## Point defects in crystals that contain yttrium: outward shift of the neighbours, maximum shift of a host atom and defect formation energy

The table lists outward shift of the neighbours, maximum shift of a host atom and defect formation energy for 9 point defects in crystals that contain yttrium. All values were calculated with PBEsol in VASP.

| crystal | crystal structure | defect | mean outward shift of neighbours (Å) | max. shift of a host atom (Å) | defect formation energy (eV) |
|---|---|---|---|---|---|
| YPt2Si2 | P4/nmm | Si-on-Pt antisite (4-fold site), cell of 30 atoms | 0.06 | 0.058 | 1.284 |
| YSc5N6 | P2/m | Y-on-Sc antisite (site 2 of 3), cell of 24 atoms | 0.06 | 0.060 | 0.949 |
| YSc2InN4 | I-4m2 | Sc-on-In antisite, cell of 32 atoms | -0.07 | 0.073 | -4.493 |
| YRh2 | cubic Laves | Y-on-Rh antisite, cell of 24 atoms | 0.03 | 0.127 | 0.646 |
| YIn2N3 | P-3m1 | Y vacancy, cell of 23 atoms | 0.13 | 0.137 | 8.391 |
| Y2Pt2SiTe | R3m | Pt-on-Te antisite, cell of 24 atoms | 0.05 | 0.166 | 1.896 |
| CsYCdSe3 | Cmcm | Cd vacancy, cell of 35 atoms | -0.28 | 0.353 | 3.086 |
| YAuSn | P6_3mc | Sn vacancy, cell of 35 atoms | -0.12 | 0.407 | 2.994 |
| YAlO3 | Imma | Al-on-Y antisite, cell of 40 atoms | -0.28 | 0.520 | 3.612 |

The Y vacancy in YIn2N3 and the Sc-on-In antisite in YSc2InN4 mark the two ends of the defect formation energy range. The value is 8.391 eV for the Y vacancy in YIn2N3 and -4.493 eV for the Sc-on-In antisite in YSc2InN4. In most cases, the crystal with the larger maximum shift of a host atom also has the higher defect formation energy. An exception: the Sn vacancy in YAuSn has a larger maximum shift of a host atom than the Y vacancy in YIn2N3 (0.407 Å against 0.137 Å), yet its defect formation energy of 2.994 eV is lower than the 8.391 eV of the Y vacancy in YIn2N3. The same happens for the Sc-on-In antisite in YSc2InN4 and the Si-on-Pt antisite in YPt2Si2. Of the two, the Sc-on-In antisite in YSc2InN4 has the larger maximum shift of a host atom (0.073 Å vs. 0.058 Å). Its defect formation energy is still lower (-4.493 eV vs. 1.284 eV).

All defects are neutral, and their energies refer to atoms exchanged with the pure elements.